The maximum shift of a host atom and defect formation energy shown here for 8 copper interstitials were obtained by calculation, with MACE-MPA-0 as the method and MACE as the program.

\begin{tabular}{lrrrr}
\hline
crystal & crystal structure & defect & max. shift of a host atom (Å) & defect formation energy (eV) \\
\hline
Ge & diamond & Cu interstitial, cell of 33 atoms & 0.07 & 1.599 \\
Zr5CuSn3 & P6\_3/mcm & Cu interstitial, cell of 37 atoms & 1.08 & 2.334 \\
ZnS & P6\_3mc & Cu interstitial, cell of 33 atoms & 0.11 & 1.381 \\
SiO2 & P3\_121 & Cu interstitial, cell of 28 atoms & 0.23 & 2.953 \\
Si3Sn & R3m & Cu interstitial, cell of 29 atoms & 0.09 & 0.760 \\
YN & rock salt & Cu interstitial, cell of 33 atoms & 0.30 & 5.034 \\
Cu & hcp & Cu interstitial, cell of 37 atoms & 1.24 & 3.441 \\
AlAs & zinc blende & Cu interstitial, cell of 55 atoms & 0.07 & 1.027 \\
\hline
\end{tabular}

If we compare the defect formation energy with the maximum shift of a host atom, we find that the two rise together for the most part. The tendency does not always hold. For the Cu interstitial in Ge the defect formation energy is 1.599 eV, for the Cu interstitial in Si3Sn it is 0.760 eV. The maximum shift of a host atom of the Cu interstitial in Ge is 0.07 Å, which is smaller than the 0.09 Å of the Cu interstitial in Si3Sn. The defects are neutral, and their energies refer to atoms exchanged with the pure elements.